# Results for crystals of three elements: mean nearest-neighbour distance and formation energy

The following table presents the mean nearest-neighbour distance and formation energy of 13 crystals of three elements, as calculated with r2SCAN using the unnamed plane-wave code. The mean atomic mass requires no calculation of the crystal, since it is fixed by the chemical formula.

| crystal | structure | mean atomic mass (u) | mean nearest-neighbour distance (Å) | formation energy (eV/atom) |
|---|---|---|---|---|
| CdGeN2 | R-3m | 53.26 | 1.8659 | 0.687 |
| HfGe3O8 | Immm | 43.70 | 1.9043 | −2.222 |
| Ti2HgN2 | P4mm | 64.87 | 2.0720 | −0.959 |
| Nb3VN4 | Pmm2 | 48.21 | 2.1546 | −1.267 |
| CuPSe | Pnma | 57.83 | 2.2266 | −0.187 |
| Ta3Co7Mo3 | R3m | 95.63 | 2.4646 | −0.043 |
| Ta2Al3Cu | R-3m | 84.40 | 2.6122 | −0.429 |
| CaAl2Ge2 | P-3m1 | 47.86 | 2.6370 | −0.483 |
| Zr3WSi2 | Fmm2 | 85.61 | 2.6850 | −0.629 |
| Ti5AlSb2 | I4/mcm | 63.73 | 2.7091 | −0.578 |
| WGeSn | C2/m | 125.06 | 2.7356 | 0.342 |
| GaAg9Sn2 | P-3m1 | 106.50 | 2.9104 | 0.044 |
| LaInAu | P-62m | 150.23 | 3.0175 | −0.870 |

The largest mean nearest-neighbour distance in the table belongs to LaInAu, with 3.0175 Å. The smallest mean nearest-neighbour distance is that of CdGeN2, with 1.8659 Å. A higher mean atomic mass is, for the most part, accompanied by a larger mean nearest-neighbour distance.

One deviation concerns Ti2HgN2 and CaAl2Ge2. The mean atomic mass is higher for Ti2HgN2, at 64.87 u against 47.86 u, but the mean nearest-neighbour distance of Ti2HgN2, 2.0720 Å, is smaller than that of CaAl2Ge2, 2.6370 Å. Another exception concerns Ta3Co7Mo3, whose mean atomic mass of 95.63 u is higher than the 63.73 u of Ti5AlSb2, while its mean nearest-neighbour distance of 2.4646 Å is nonetheless smaller than the 2.7091 Å of Ti5AlSb2.